Here we compare 7 crystals that contain tellurium. For each one the table gives the Poisson's ratio, elastic constant C33, elastic constant C13 and density of states near the Fermi level. The values come from LDA calculations in SIESTA 5.4.2.

| crystal | structure | Poisson's ratio | C33 (GPa) | C13 (GPa) | DOS within 0.2 eV of the Fermi level (states/eV per atom) |
|---|---|---|---|---|---|
| HgCdTe2 | P4/mmm | 0.325 | 135 | 33.2 | 0.5 |
| GeTeSe | P3m1 | 0.408 | 59 | 34.9 | 0.6 |
| Sc2Te2Se | R-3m | 0.222 | 66 | 19.8 | 0.1 |
| PdTe | NiAs type | 0.397 | 178 | 91.3 | 0.5 |
| HfTeSe | P3m1 | 0.215 | 57 | 15.4 | 0.2 |
| Ga2TeS | R-3m | 0.336 | 89 | 51.6 | 0.4 |
| ZrTeSe | P3m1 | 0.218 | 55 | 15.8 | 0.2 |

At the top of the density of states near the Fermi level scale stands GeTeSe, with 0.6 states/eV per atom. At the bottom stands Sc2Te2Se, with 0.1 states/eV per atom. Crystals with a higher Poisson's ratio mostly have a higher density of states near the Fermi level as well. An exception is Sc2Te2Se against HfTeSe. Its Poisson's ratio is higher (0.222 against 0.215), yet its density of states near the Fermi level is lower (0.1 states/eV per atom against 0.2 states/eV per atom).